Computed mean nearest-neighbour distance and formation energy of selected crystals of space group P-3m1 that contain tin

Using PBE+D3(BJ) as implemented in VASP, the mean nearest-neighbour distance and formation energy of 9 crystals of space group P-3m1 that contain tin were calculated. The results are shown below.

| crystal | mean nearest-neighbour distance (Å) | formation energy (eV/atom) |
|---|---|---|
| NbSnS4 | 2.52 | -0.7837 |
| GeSn3Se6S2 | 2.66 | -0.3383 |
| MgAl2SnO6 | 1.89 | -2.4768 |
| TiSn2Te6 | 2.90 | -0.2755 |
| Pt2SnTe6 | 2.81 | -0.3165 |
| Hf2VSnSe8 | 2.64 | -0.8849 |
| TiSn3Te8 | 2.93 | -0.2355 |
| AgSn3 | 3.08 | 0.0297 |
| Al2CdSnO6 | 1.92 | -2.0702 |

The mean nearest-neighbour distance is largest for AgSn3 and smallest for MgAl2SnO6, with values of 3.08 Å and 1.89 Å. In general, the formation energy tends to be higher where the mean nearest-neighbour distance is larger, though not in every case. Hf2VSnSe8 goes against this trend. Its mean nearest-neighbour distance is larger than that of NbSnS4, 2.64 Å against 2.52 Å. Yet its formation energy is lower, -0.8849 eV/atom against -0.7837 eV/atom.